**Results for crystals of space group Pmmm: density, mean nearest-neighbour distance and formation energy**

Calculations with LDA in GPAW 26.7.0 provided the density, mean nearest-neighbour distance and formation energy of 10 crystals of space group Pmmm, which are listed in the table below. The column with the mean atomic mass is derived from the formula and not from any calculation.

| crystal | density (g/cm³) | mean nearest-neighbour distance (Å) | formation energy (eV/atom) | mean atomic mass (u) |
|---|---|---|---|---|
| TaW2Mo | 17.114 | 2.7225 | -0.11 | 161.1 |
| TaCoIrRu | 16.669 | 2.6445 | -0.41 | 133.3 |
| NbCoIrRu | 13.966 | 2.6399 | -0.35 | 111.3 |
| TiTaSi2 | 8.148 | 2.5623 | -0.45 | 71.2 |
| SrHfMn2Ga10 | 7.716 | 2.5468 | -0.24 | 76.7 |
| Al8CuAg6Pt | 7.692 | 2.7220 | -0.18 | 70.1 |
| TiNbSi2 | 5.627 | 2.5648 | -0.51 | 49.2 |
| Ti4TaAl9Mo2 | 5.551 | 2.7298 | -0.33 | 50.4 |
| TiVSi2 | 4.923 | 2.5194 | -0.48 | 38.7 |
| Al5Ag | 4.232 | 2.8086 | -0.02 | 40.5 |

- In general, a higher formation energy goes with a larger mean nearest-neighbour distance, although the trend is not strict.
- SrHfMn2Ga10 and TaCoIrRu run against this tendency. SrHfMn2Ga10 has the higher formation energy of the two (-0.24 eV/atom and -0.41 eV/atom), while its mean nearest-neighbour distance is smaller (2.5468 Å and 2.6445 Å).
- The trend also fails for Al8CuAg6Pt relative to Ti4TaAl9Mo2. Although the formation energy of Al8CuAg6Pt, at -0.18 eV/atom, is higher than the -0.33 eV/atom of Ti4TaAl9Mo2, the mean nearest-neighbour distance of Al8CuAg6Pt is smaller, with 2.7220 Å compared with 2.7298 Å.
- Of the crystals in the table, 3 contain silicon. Their mean formation energy is -0.48 eV/atom, against -0.23 eV/atom for the others.